### Table of calculated density and volume per atom: crystals of space group P6/mmm

Using VASP 6.6.1 with PBE, we calculated the density and volume per atom of 12 crystals of space group P6/mmm. The table summarizes the values. No calculation was needed for the mean atomic mass, since it follows from the formula.

```
crystal	mean atomic mass (u)	density (g/cm³)	volume per atom (Å³)
Tl2Te2S	139.20	5.4	43.2
AuBr6	96.63	4.1	39.3
ZnCdSe4S2	69.72	3.6	32.1
Sn2Te	121.67	6.7	30.4
ScSiS4	33.55	1.9	29.9
RbRu2	95.87	5.7	28.1
TaNb3F2	82.94	9.0	15.4
CuRe2	145.32	16.4	14.7
ZnSn2N3	57.47	6.5	14.6
Zr2NbN3	52.90	6.8	13.0
ZnC4	22.68	3.1	12.3
AlH3	7.50	1.2	10.7
```

Of the crystals in the table, Tl2Te2S has the largest volume per atom, at 43.2 Å³, and AlH3 has the smallest, at 10.7 Å³. The volume per atom and the mean atomic mass mostly move in the same direction. A crystal with a larger volume per atom usually also has a higher mean atomic mass. Compare ZnCdSe4S2 and CuRe2: the volume per atom is larger for ZnCdSe4S2 (32.1 Å³ as opposed to 14.7 Å³), yet the mean atomic mass of ZnCdSe4S2 is lower, at 69.72 u against 145.32 u. Although Sn2Te and ScSiS4 share almost the same volume per atom (30.4 Å³ against 29.9 Å³), the mean atomic mass of Sn2Te is 121.67 u and that of ScSiS4 is 33.55 u.